## A table of mean nearest-neighbour distance, maximum atomic spin moment and work function for films with (111) faces that contain iron

The table below lists the mean nearest-neighbour distance, maximum atomic spin moment and work function of 8 films with (111) faces that contain iron. All values were calculated with PBE in GPAW 26.7.0.

| crystal | crystal structure | film | mean nearest-neighbour distance (Å) | max. spin moment of an atom (μB) | work function (eV) |
|---|---|---|---|---|---|
| Fe2Ag(111) | – | 7 Å, Fe at the surface | 2.78 | 3.0 | 4.3 |
| Fe2Au(111) | – | 7 Å, Fe at the surface | 2.76 | 3.0 | 4.4 |
| Fe3Pt(111) | Cu3Au type | 4.3 Å | 2.61 | 2.9 | 4.8 |
| Fe3Pd(111) | Cu3Au type | 8.6 Å | 2.59 | 2.8 | 4.7 |
| AlFeCu6(111) | – | 8 Å, Fe at the surface | 2.57 | 2.9 | 4.8 |
| Fe3Si(111) | Cu3Au type | 6.2 Å | 2.50 | 2.2 | 4.8 |
| Fe2Ni3(111) | – | 10 Å, Fe at the surface | 2.49 | 2.6 | 5.1 |
| Fe(111) | bcc | 4.9 Å | 2.41 | 2.8 | 3.9 |

There is a tendency in the table: where the maximum atomic spin moment is larger, the mean nearest-neighbour distance is usually larger as well. It is a tendency, not a strict law, so some crystals may not follow it. We can see an exception when we compare Fe(111) with Fe3Si(111). Fe(111) has the larger maximum atomic spin moment (2.8 μB against 2.2 μB), and yet its mean nearest-neighbour distance of 2.41 Å is smaller than the 2.50 Å of Fe3Si(111).